## Calculated density, formation energy and mean nearest-neighbour distance of crystals of space group Amm2 that contain platinum

In the table, 8 crystals of space group Amm2 that contain platinum are given with their density, formation energy and mean nearest-neighbour distance, which were obtained from PET-OMat-S calculations in UPET. Mean atomic masses are taken from the formulas and are not results of the calculations.

```
crystal      mean atomic mass (u)  density (g/cm³)  formation energy (eV/atom)  mean nearest-neighbour distance (Å)
Ga3Pt3BC                   102.15           10.847                        0.33                               2.2043
In3Pt3BC                   119.07            9.135                        0.25                               2.3609
Al3Pt3BC                    86.13            9.526                        0.18                               2.1615
CuPt                       129.31           14.641                        0.03                               2.5828
Co2Ni2Pd3Pt                 93.70           11.740                        0.01                               2.6242
Mn5Fe3Pt8                  125.18           14.265                       -0.31                               2.7005
TiAl3CuPt                   64.57            7.266                       -0.55                               2.6955
TiAl3NiPt                   63.76            7.393                       -0.65                               2.6442
```

Crystals with a higher formation energy tend to have a smaller mean nearest-neighbour distance. Mn5Fe3Pt8 and TiAl3NiPt go against this. Although the formation energy of Mn5Fe3Pt8 (-0.31 eV/atom) is higher than that of TiAl3NiPt (-0.65 eV/atom), a larger mean nearest-neighbour distance is obtained for Mn5Fe3Pt8: 2.7005 Å against 2.6442 Å. No steady trend in formation energy is found down the group in the series Al3Pt3BC 0.18 eV/atom, Ga3Pt3BC 0.33 eV/atom, In3Pt3BC 0.25 eV/atom.